The following table contains calculated values of the heat capacity at 300 K and shear modulus for 15 crystals that contain scandium. The calculations were carried out in Quantum ESPRESSO with PBEsol. The mean atomic mass is included for reference. It is obtained from the formula, not from the calculations.

```json
[
  {"crystal": "ScB3N4", "structure": "P-43m", "isobaric heat capacity at 300 K (J/(K·mol of atoms))": 13.7, "shear modulus (GPa)": 70.3, "mean atomic mass (u)": 16.68},
  {"crystal": "ScAl", "structure": "CsCl type", "isobaric heat capacity at 300 K (J/(K·mol of atoms))": 23.3, "shear modulus (GPa)": 44.4, "mean atomic mass (u)": 35.97},
  {"crystal": "ScGa2Cu3O6", "structure": "C2/m", "isobaric heat capacity at 300 K (J/(K·mol of atoms))": 19.6, "shear modulus (GPa)": 53.5, "mean atomic mass (u)": 39.25},
  {"crystal": "ScAgO2", "structure": "P6_3/mmc", "isobaric heat capacity at 300 K (J/(K·mol of atoms))": 20.2, "shear modulus (GPa)": 39.9, "mean atomic mass (u)": 46.21},
  {"crystal": "YScInN3", "structure": "P3m1", "isobaric heat capacity at 300 K (J/(K·mol of atoms))": 20.7, "shear modulus (GPa)": 103.5, "mean atomic mass (u)": 48.45},
  {"crystal": "Sc4SbP3", "structure": "Pm-3m", "isobaric heat capacity at 300 K (J/(K·mol of atoms))": 23.0, "shear modulus (GPa)": 57.5, "mean atomic mass (u)": 49.31},
  {"crystal": "Sc3InB", "structure": "Pm-3m", "isobaric heat capacity at 300 K (J/(K·mol of atoms))": 23.0, "shear modulus (GPa)": 57.4, "mean atomic mass (u)": 52.10},
  {"crystal": "Y3ScS4", "structure": "Pm-3m", "isobaric heat capacity at 300 K (J/(K·mol of atoms))": 23.5, "shear modulus (GPa)": 49.2, "mean atomic mass (u)": 54.99},
  {"crystal": "ScZn", "structure": "CsCl type", "isobaric heat capacity at 300 K (J/(K·mol of atoms))": 24.6, "shear modulus (GPa)": 48.2, "mean atomic mass (u)": 55.17},
  {"crystal": "Sc4Cu3Ag", "structure": "Im-3m", "isobaric heat capacity at 300 K (J/(K·mol of atoms))": 24.9, "shear modulus (GPa)": 40.2, "mean atomic mass (u)": 59.79},
  {"crystal": "Sc2SbP", "structure": "P4/mmm", "isobaric heat capacity at 300 K (J/(K·mol of atoms))": 23.7, "shear modulus (GPa)": 48.1, "mean atomic mass (u)": 60.66},
  {"crystal": "ScSe", "structure": "rock salt", "isobaric heat capacity at 300 K (J/(K·mol of atoms))": 24.6, "shear modulus (GPa)": 44.1, "mean atomic mass (u)": 61.96},
  {"crystal": "ScRu", "structure": "CsCl type", "isobaric heat capacity at 300 K (J/(K·mol of atoms))": 24.3, "shear modulus (GPa)": 57.8, "mean atomic mass (u)": 73.01},
  {"crystal": "Sc3ZrRu4", "structure": "Im-3m", "isobaric heat capacity at 300 K (J/(K·mol of atoms))": 24.1, "shear modulus (GPa)": 74.0, "mean atomic mass (u)": 78.80},
  {"crystal": "ScAlIr2", "structure": "P4/mmm", "isobaric heat capacity at 300 K (J/(K·mol of atoms))": 23.1, "shear modulus (GPa)": 97.6, "mean atomic mass (u)": 114.09}
]
```

The highest heat capacity at 300 K in the table is found for Sc4Cu3Ag (24.9 J/(K·mol of atoms)), the lowest for ScB3N4 (13.7 J/(K·mol of atoms)). As a rule, the crystals with the higher heat capacity at 300 K are also those with the higher mean atomic mass. An exception is found in ScZn and ScAlIr2: ScZn has the higher heat capacity at 300 K of the two (24.6 J/(K·mol of atoms) against 23.1 J/(K·mol of atoms)), yet its mean atomic mass is lower than that of ScAlIr2 (55.17 u against 114.09 u). The heat capacity at 300 K is nearly the same for Sc3InB and ScAlIr2, at 23.0 J/(K·mol of atoms) and 23.1 J/(K·mol of atoms). Their mean atomic mass, however, is 52.10 u and 114.09 u.